## Computed change in volume per atom and gap between filled and empty levels for point defects in crystals that contain oxygen

The change in volume per atom and gap between filled and empty levels in this table rest on calculations with PBEsol in VASP and cover 6 point defects in crystals that contain oxygen.

| crystal | crystal structure | defect | change in volume (%) | gap between filled and empty levels (eV) |
|---|---|---|---|---|
| HfTiO4 | Cm | 16.7% Nb | 1.18 | 0.1 |
| CaAg2GeO4 | I-42m | P-doped, cell of 32 atoms | 0.23 | 0.0 |
| Sr2ZrHfO6 | I4/m | Ca-doped, cell of 30 atoms | -0.91 | 3.9 |
| Cd3TeO6 | P2_1/c | 4.17% N | 0.33 | 0.3 |
| MgCdSn2O6 | R3 | Ga-doped, cell of 40 atoms | -1.40 | 0.0 |
| Na3AgO | Pm-3m | Cd-doped, cell of 35 atoms | 0.72 | 0.0 |

Knowing the change in volume per atom of a crystal here says little about its gap between filled and empty levels.